## Computed outward shift of the neighbours, defect formation energy and maximum shift of a host atom for a set of point defects in crystals that contain sulfur

In the table, 9 point defects in crystals that contain sulfur are listed together with their outward shift of the neighbours, defect formation energy and maximum shift of a host atom, obtained from PET-OMat-S calculations performed in UPET.

```
crystal,crystal structure,defect,mean outward shift of neighbours (Å),defect formation energy (eV),max. shift of a host atom (Å)
Pb2SeS,R-3m,"S-on-Se antisite, +1.5% biaxial strain in the (0001) plane, cell of 28 atoms",-0.055,0.0,0.055
NbRe3Te4S4,R3m,"Te vacancy (next to 3 Re), cell of 23 atoms",0.013,2.8,0.062
MgCdSeS,P3m1,"Mg-on-Cd antisite, cell of 36 atoms",-0.081,-1.4,0.082
ZnS,R3m,"Zn vacancy (site 1 of 4), cell of 31 atoms",0.002,3.9,0.110
Pb3TeSeS,P3m1,"Se-on-Pb antisite (next to 3 S and 3 Se), cell of 24 atoms",0.066,2.2,0.184
ReTeS,F-43m,"S-on-Re antisite, cell of 24 atoms",-0.179,3.1,0.214
Zn4CdTeS4,R3m,"Te-on-S antisite (site 4 of 4), cell of 30 atoms",0.210,0.6,0.269
Zn4SeS3,P3m1,"Se vacancy, cell of 31 atoms",-0.235,3.3,0.454
Zn2SeS,P-4m2,"S vacancy, cell of 31 atoms",-0.067,3.5,0.658
```

No clear relation between maximum shift of a host atom and outward shift of the neighbours is apparent in this table.